# A table of computed volume per atom and density for crystals of space group P-3m1 that contain selenium

The table lists 14 crystals of space group P-3m1 that contain selenium with their volume per atom and density. We calculated these values with PBE, using the unnamed code. Unlike the other columns, the mean atomic mass comes from the formula. Volumes from PBE are usually slightly larger than measured ones. The densities are correspondingly slightly low.

| crystal | volume per atom (Å³) | density (g/cm³) | mean atomic mass (u) |
|---|---|---|---|
| Li3Se2 | 18.52 | 3.206 | 35.75 |
| Mg3Se4 | 22.66 | 4.070 | 55.54 |
| Na2Se3 | 28.45 | 3.302 | 56.58 |
| TiGeSe4 | 25.22 | 4.788 | 72.73 |
| V2MoSe6 | 22.69 | 5.461 | 74.63 |
| Sc2SnSe5 | 28.40 | 4.410 | 75.43 |
| TiMoSe4 | 23.20 | 5.484 | 76.62 |
| ZnCd2Se2S | 25.44 | 5.225 | 80.03 |
| Ga2SnSe4 | 27.02 | 5.040 | 82.01 |
| Ge2SnSe3 | 24.34 | 5.695 | 83.48 |
| NbPdSe4 | 24.86 | 5.736 | 85.87 |
| Zr2TeSe | 22.41 | 7.206 | 97.25 |
| BeBi2Se6 | 23.74 | 7.000 | 100.09 |
| Hg2Se | 25.55 | 10.404 | 160.05 |

In this set, the volume per atom does not follow the mean atomic mass in any clear way. The mean volume per atom is 26.59 Å³ over the 3 crystals that contain tin. It is 23.89 Å³ over the remaining crystals. Mg3Se4 and Na2Se3 nearly match in mean atomic mass (55.54 u against 56.58 u). In volume per atom they differ clearly (22.66 Å³ against 28.45 Å³).